Volume per atom and formation energy of crystals that contain germanium

For 7 crystals that contain germanium, the volume per atom and formation energy were calculated with LDA in GPAW, and the results are collected in the table. Mean atomic masses are given for reference. They follow from the chemical formulas and are not results of the calculations.

```
crystal,structure,volume per atom (Å³),mean atomic mass (u),formation energy (eV/atom)
Ge8Pb3C,Pm,23.69,101.22,0.36
Ge7C,P3m1,19.60,65.05,0.35
Si3Ge2C,I-4m2,16.72,40.25,0.29
SiGe,P3m1,20.94,50.36,0.02
CoNi3Ge8,P4/mmm,14.59,68.00,-0.25
Pt8Si5Ge3,Pm,15.12,119.93,-0.64
Mg2HfGeO6,R3,10.24,39.57,-2.97
```

Of the crystals in the table, Ge8Pb3C has the highest formation energy at 0.36 eV/atom, and Mg2HfGeO6 has the lowest, at −2.97 eV/atom. As a rule, the crystals with the larger volume per atom are also those whose formation energy is higher. The trend does not hold everywhere. Compared with Ge7C, SiGe has a larger volume per atom (20.94 Å³ against 19.60 Å³), but its formation energy is lower (0.02 eV/atom against 0.35 eV/atom). Of the crystals listed, 3 contain carbon. Their mean formation energy is 0.33 eV/atom, while that of the others is −0.96 eV/atom.